Listed here are 13 films with (110) faces together with their ionisation energy, electron affinity, surface energy and mean nearest-neighbour distance. The values were computed with PBE in VASP 6.6.1.

```
crystal       crystal structure    film  ionisation energy (eV)  electron affinity (eV)  surface energy (J/m²)  mean nearest-neighbour distance (Å)
MgO(110)            zinc blende   6.5 Å                     5.6                    2.74                  1.313                               1.9232
YNbO4(110)                 C2/c  14.4 Å                     5.5                    1.94                  0.996                               1.9485
HfSnO4(110)                C2/m  11.3 Å                     7.2                    4.84                  0.836                               2.0287
HfC(110)            zinc blende  14.3 Å                     3.1                    2.98                  1.961                               2.1444
NiPt3S4(110)               Pmmm  14.9 Å                     5.4                    5.30                  0.607                               2.2534
ZnS(110)            zinc blende   5.8 Å                     6.0                    3.60                  0.446                               2.2994
InCuSe2(110)              I-42d   6.2 Å                     5.2                    4.34                  0.302                               2.4377
HfSnS4(110)              I4_1/a   6.6 Å                     5.5                    5.40                  0.457                               2.4535
HgSe(110)           zinc blende   6.7 Å                     5.3                    4.69                  0.161                               2.6567
NaBr(110)             rock salt   4.3 Å                     6.3                    2.35                  0.214                               2.8118
LiI(110)              rock salt  17.0 Å                     5.9                    2.11                  0.156                               2.8466
CsNaAu2(110)             P4/mmm   5.6 Å                     3.2                    2.78                  0.152                               3.1453
Ba2AgSb(110)            Heusler   5.9 Å                     2.7                    2.60                  0.412                               3.4517
```

The largest mean nearest-neighbour distance in the table is that of Ba2AgSb(110), at 3.4517 Å, and the smallest is that of MgO(110), at 1.9232 Å. As a tendency, the crystals whose mean nearest-neighbour distance is larger show a lower surface energy.

Compared with HgSe(110), Ba2AgSb(110) has a larger mean nearest-neighbour distance, 3.4517 Å against 2.6567 Å. Its surface energy, however, is higher: 0.412 J/m² against 0.161 J/m². Another exception is found for HfC(110) and YNbO4(110). Although HfC(110) has the larger mean nearest-neighbour distance (2.1444 Å, against 1.9485 Å for YNbO4(110)), its surface energy of 1.961 J/m² is higher than that of YNbO4(110), which is 0.996 J/m².